### Computed elastic constant C13, bulk modulus and lattice parameter a in crystals of space group P-4m2 that contain nitrogen

For 6 crystals of space group P-4m2 that contain nitrogen, the elastic constant C13, bulk modulus and lattice parameter a were calculated with PBEsol in the unnamed code, and the results are collected in the table.

```
crystal,C13 (GPa),bulk modulus (GPa),a (Å)
AlRuN2,217,227.69,2.930
TiAlN2,155,199.82,3.169
VAlN2,145,177.40,3.121
GaIn3As2N2,73,87.38,3.805
In2AsN,71,84.07,3.962
KMgScN2,10,48.91,3.898
```

The elastic constant C13 ranges from 10 GPa for KMgScN2 to 217 GPa for AlRuN2. The order of the crystals by elastic constant C13 matches their order by bulk modulus without exception. Taking the 3 crystals that contain aluminium as a group, their mean elastic constant C13 is 172 GPa. The remaining crystals average 51 GPa.